# Data set of minimum optical phonon frequency and lattice parameter b for crystals of space group Pm that contain selenium

For 11 crystals of space group Pm that contain selenium, the table reports the minimum optical phonon frequency and lattice parameter b. These are calculated values: MACE 0.3.16 was used with MACE-MPA-0+D3(BJ) throughout.

| crystal | min. optical phonon at Γ (cm⁻¹) | b (Å) |
|---|---|---|
| Bi3SbTe4Se2 | 42 | 4.2587 |
| BiSbTe2Se | 40 | 4.2375 |
| Bi2Sb2Te3Se3 | 45 | 4.2001 |
| GaIn7Te4Se4 | 15 | 4.1124 |
| Sc3SbTe4Se2 | 52 | 3.9617 |
| Ga8Te2Se5S | 21 | 3.8104 |
| ZrHfTi2Se8 | 62 | 3.7423 |
| ZrPtSe2S2 | 81 | 3.6561 |
| HfPtSe2S2 | 71 | 3.6348 |
| GeSnSe2S2 | 69 | 3.5995 |
| W2Mo2TeSe7 | 59 | 3.3086 |

The highest minimum optical phonon frequency in the table belongs to ZrPtSe2S2, at 81 cm⁻¹. The lowest belongs to GaIn7Te4Se4, at 15 cm⁻¹. The minimum optical phonon frequency and the lattice parameter b tend to run in opposite directions here: a higher minimum optical phonon frequency usually comes with a smaller lattice parameter b. Not every pair follows the trend. Bi3SbTe4Se2, whose minimum optical phonon frequency is higher than that of GaIn7Te4Se4 (42 cm⁻¹ versus 15 cm⁻¹), has a lattice parameter b of 4.2587 Å, which is larger than the 4.1124 Å found for GaIn7Te4Se4.